For 9 crystals that contain tantalum I have put together the mean nearest-neighbour distance and density below. None of these numbers are measured. They come from PBEsol calculations run in the unnamed plane-wave code.

| crystal | structure | mean nearest-neighbour distance (Å) | density (g/cm³) |
|---|---|---|---|
| Sr3TaIn3Si2O14 | P321 | 1.91 | 5.387 |
| TaV6N7 | R-3 | 1.95 | 7.833 |
| Ta2RuCN2 | Pm | 2.02 | 12.418 |
| SrTa2PbO6 | P4/mmm | 2.17 | 9.557 |
| ZrTa2Nb3N6 | Cm | 2.18 | 10.618 |
| ZrTa3C4 | Cmmm | 2.23 | 12.511 |
| TaVIr | Pnma | 2.50 | 15.277 |
| Ta3AlRu8 | R3m | 2.64 | 12.712 |
| Ta4W3 | R-3m | 2.73 | 17.564 |

As a rough guide, the crystals whose density is higher are mostly also the ones whose mean nearest-neighbour distance is larger. An example that does not fit is Ta2RuCN2, whose density of 12.418 g/cm³ is higher than the 9.557 g/cm³ of SrTa2PbO6, while its mean nearest-neighbour distance, at 2.02 Å, is smaller than the 2.17 Å of SrTa2PbO6. Of the crystals in the table, Ta4W3 has the highest density (17.564 g/cm³) and Sr3TaIn3Si2O14 the lowest density (5.387 g/cm³).